Computed maximum lasting d-shell moment, maximum instantaneous d-shell moment and Sommerfeld coefficient for a set of crystals of the Cu3Au type

The table below lists the maximum lasting d-shell moment, maximum instantaneous d-shell moment and Sommerfeld coefficient of 11 crystals of the Cu3Au type, as calculated with PBEsol+DMFT in w2dynamics 1.1.5 on the bands of Quantum ESPRESSO 7.5. The geometries were taken from an earlier relaxation with r2SCAN. DMFT describes the paramagnet at 600 K. Mean atomic masses were derived from the formulas and are not outputs of the calculations.

```json
[
  {"crystal": "Pt3Ru", "max. lasting moment of a d shell (μB)": 0.40, "mean atomic mass (u)": 171.6, "max. instantaneous moment of a d shell (μB)": 1.655, "Sommerfeld coefficient γ (mJ/(K²·mol of atoms))": 4.270},
  {"crystal": "VIr3", "max. lasting moment of a d shell (μB)": 0.14, "mean atomic mass (u)": 156.9, "max. instantaneous moment of a d shell (μB)": 1.817, "Sommerfeld coefficient γ (mJ/(K²·mol of atoms))": 1.388},
  {"crystal": "PtRu3", "max. lasting moment of a d shell (μB)": 0.14, "mean atomic mass (u)": 124.6, "max. instantaneous moment of a d shell (μB)": 1.594, "Sommerfeld coefficient γ (mJ/(K²·mol of atoms))": 3.234},
  {"crystal": "TaRh3", "max. lasting moment of a d shell (μB)": 0.05, "mean atomic mass (u)": 122.4, "max. instantaneous moment of a d shell (μB)": 1.263, "Sommerfeld coefficient γ (mJ/(K²·mol of atoms))": 1.320},
  {"crystal": "Rh3Sb", "max. lasting moment of a d shell (μB)": 0.03, "mean atomic mass (u)": 107.6, "max. instantaneous moment of a d shell (μB)": 1.226, "Sommerfeld coefficient γ (mJ/(K²·mol of atoms))": 1.128},
  {"crystal": "Pd3Ru", "max. lasting moment of a d shell (μB)": 0.95, "mean atomic mass (u)": 105.1, "max. instantaneous moment of a d shell (μB)": 1.846, "Sommerfeld coefficient γ (mJ/(K²·mol of atoms))": 5.199},
  {"crystal": "AlPd3", "max. lasting moment of a d shell (μB)": 0.04, "mean atomic mass (u)": 86.6, "max. instantaneous moment of a d shell (μB)": 0.697, "Sommerfeld coefficient γ (mJ/(K²·mol of atoms))": 1.505},
  {"crystal": "Ni3Sn", "max. lasting moment of a d shell (μB)": 0.09, "mean atomic mass (u)": 73.7, "max. instantaneous moment of a d shell (μB)": 0.986, "Sommerfeld coefficient γ (mJ/(K²·mol of atoms))": 2.284},
  {"crystal": "Ni3Ru", "max. lasting moment of a d shell (μB)": 0.46, "mean atomic mass (u)": 69.3, "max. instantaneous moment of a d shell (μB)": 1.585, "Sommerfeld coefficient γ (mJ/(K²·mol of atoms))": 6.500},
  {"crystal": "CoNi3", "max. lasting moment of a d shell (μB)": 1.42, "mean atomic mass (u)": 58.8, "max. instantaneous moment of a d shell (μB)": 1.799, "Sommerfeld coefficient γ (mJ/(K²·mol of atoms))": 28.512},
  {"crystal": "Ti3Al", "max. lasting moment of a d shell (μB)": 0.23, "mean atomic mass (u)": 42.6, "max. instantaneous moment of a d shell (μB)": 1.678, "Sommerfeld coefficient γ (mJ/(K²·mol of atoms))": 2.995}
]
```

The smallest Sommerfeld coefficient was calculated for Rh3Sb, 1.128 mJ/(K²·mol of atoms), whereas CoNi3 reaches the largest Sommerfeld coefficient in the set, 28.512 mJ/(K²·mol of atoms). When the crystals are compared in pairs, the one with the larger Sommerfeld coefficient usually also has the larger maximum lasting d-shell moment. A counterexample is Ni3Sn, whose Sommerfeld coefficient (2.284 mJ/(K²·mol of atoms)) is larger than that of VIr3 (1.388 mJ/(K²·mol of atoms)) but whose maximum lasting d-shell moment (0.09 μB) is smaller than the value for VIr3 (0.14 μB). The mean Sommerfeld coefficient is 12.432 mJ/(K²·mol of atoms) among the 3 crystals that contain nickel and 2.630 mJ/(K²·mol of atoms) among those that do not.